This table gives calculated mean nearest-neighbour distance and surface energy for 16 films with (10-10) faces. The method is SevenNet-0, and the program is SevenNet.

```
crystal	crystal structure	film	mean nearest-neighbour distance (Å)	surface energy (J/m²)
Sc2AlN3(10-10)	P-3m1	8.1 Å	2.0167	2.52
Co2Rh(10-10)	CdI2 type	11.3 Å	2.4432	2.11
AlN(10-10)	wurtzite	16.3 Å	1.8643	2.08
CdTe(10-10)	wurtzite	4.0 Å	2.7963	0.13
InSb(10-10)	wurtzite	15.9 Å	2.8467	0.29
Sc2Pb(10-10)	P6_3/mmc	17.8 Å	3.0247	1.05
CoCu(10-10)	NiAs type	6.4 Å	2.4329	1.64
Li5Al4(10-10)	P-3m1	15.4 Å	2.7132	0.77
MoP(10-10)	NiAs type	5.5 Å	2.4441	1.09
HfNi2Sb(10-10)	P6_3/mmc	3.7 Å	2.4644	1.84
PtBi(10-10)	NiAs type	7.6 Å	2.8266	0.44
CdPb2SeS2(10-10)	P-3m1	7.1 Å	2.6810	0.28
FeNi(10-10)	R-3m	4.3 Å	2.4184	2.13
CaAgP(10-10)	P-62m	18.3 Å	2.7233	0.78
CuSn(10-10)	NiAs type	7.3 Å	2.5656	0.51
CrPdSb2(10-10)	P-3m1	7.1 Å	2.6974	0.56
```

There is a tendency for the mean nearest-neighbour distance to be smaller in crystals whose surface energy is higher. Compare Sc2Pb(10-10) with CdPb2SeS2(10-10): a higher surface energy for Sc2Pb(10-10) (1.05 J/m² against 0.28 J/m²) comes with a larger mean nearest-neighbour distance (3.0247 Å against 2.6810 Å). Among the 3 crystals that contain aluminium, the mean surface energy is 1.79 J/m². The other crystals give a mean of 0.99 J/m².